Calculated formation energy and density of states near the Fermi level for crystals of four elements

For 8 crystals of four elements, we calculated the formation energy and density of states near the Fermi level with PBEsol in VASP, and the results are gathered in the table below. The mean atomic mass follows from the formula and does not depend on the calculations.

```json
[
  {"crystal": "Mg2InPO2", "structure": "I4/mmm", "formation energy (eV/atom)": -1.6034, "mean atomic mass (u)": 37.73, "DOS within 0.2 eV of the Fermi level (states/eV per atom)": 0.121},
  {"crystal": "BaZnCd2O4", "structure": "P4/mmm", "formation energy (eV/atom)": -1.1151, "mean atomic mass (u)": 61.44, "DOS within 0.2 eV of the Fermi level (states/eV per atom)": 0.103},
  {"crystal": "LiY2MgNi", "structure": "Cmmm", "formation energy (eV/atom)": -0.1827, "mean atomic mass (u)": 53.55, "DOS within 0.2 eV of the Fermi level (states/eV per atom)": 0.678},
  {"crystal": "Hf2Ni2Si3Ge", "structure": "Pm", "formation energy (eV/atom)": -0.4466, "mean atomic mass (u)": 78.91, "DOS within 0.2 eV of the Fermi level (states/eV per atom)": 0.506},
  {"crystal": "ZrTiPdSi3", "structure": "Amm2", "formation energy (eV/atom)": -0.6095, "mean atomic mass (u)": 54.96, "DOS within 0.2 eV of the Fermi level (states/eV per atom)": 0.702},
  {"crystal": "HfTiNb2C4", "structure": "R3m", "formation energy (eV/atom)": -0.8113, "mean atomic mass (u)": 57.53, "DOS within 0.2 eV of the Fermi level (states/eV per atom)": 0.305},
  {"crystal": "CaCr2AsP", "structure": "I4mm", "formation energy (eV/atom)": -0.5425, "mean atomic mass (u)": 49.99, "DOS within 0.2 eV of the Fermi level (states/eV per atom)": 0.909},
  {"crystal": "BaTiTeO2", "structure": "I4mm", "formation energy (eV/atom)": -2.1758, "mean atomic mass (u)": 68.96, "DOS within 0.2 eV of the Fermi level (states/eV per atom)": 0.301}
]
```

- Crystals with a higher formation energy mostly have a higher density of states near the Fermi level as well, although this is a tendency rather than a strict rule.
- Not every pair follows this. Although BaZnCd2O4 has a higher formation energy than BaTiTeO2 (-1.1151 eV/atom against -2.1758 eV/atom), its density of states near the Fermi level is lower (0.103 states/eV per atom against 0.301 states/eV per atom).
- LiY2MgNi has the highest formation energy of the table, -0.1827 eV/atom. At the other end is BaTiTeO2, with -2.1758 eV/atom.
- For the 3 crystals that contain oxygen, the mean formation energy comes to -1.6314 eV/atom. The remaining crystals average -0.5185 eV/atom.